Listed below are 15 crystals that contain copper. For each, the formation energy and density of states near the Fermi level were calculated with PBE, using Quantum ESPRESSO 7.5.

| crystal | structure | formation energy (eV/atom) | DOS within 0.2 eV of the Fermi level (states/eV per atom) |
|---|---|---|---|
| CoCu2 | fluorite | 0.68 | 1.7 |
| CoNiCu | Imm2 | 0.09 | 1.2 |
| Cu5Se2S3 | R3m | -0.16 | 0.9 |
| Fe2Co3Cu3 | P-4m2 | 0.10 | 0.7 |
| CuSe2 | Pnnm | -0.09 | 0.5 |
| Cu2PdPt | C2/m | -0.13 | 0.5 |
| NiCu2Sn | Cmcm | -0.05 | 0.5 |
| CuAuSnBi | P3m1 | -0.04 | 0.4 |
| MgCu2SiS4 | P-3m1 | -0.37 | 0.4 |
| Zn2NiCu | P4/mmm | -0.16 | 0.4 |
| Al3InCu2 | Fmm2 | -0.07 | 0.4 |
| InCu4Ge | P-6m2 | 0.13 | 0.3 |
| CdCu2 | I4/mmm | 0.06 | 0.3 |
| ZnAl4Cu | I422 | -0.05 | 0.3 |
| CuPbH4 | P4/mmm | 0.51 | 0.2 |

CoCu2 has the highest formation energy, with 0.68 eV/atom. MgCu2SiS4 has the lowest, with -0.37 eV/atom. The density of states near the Fermi level and the formation energy show no clear relation in this table.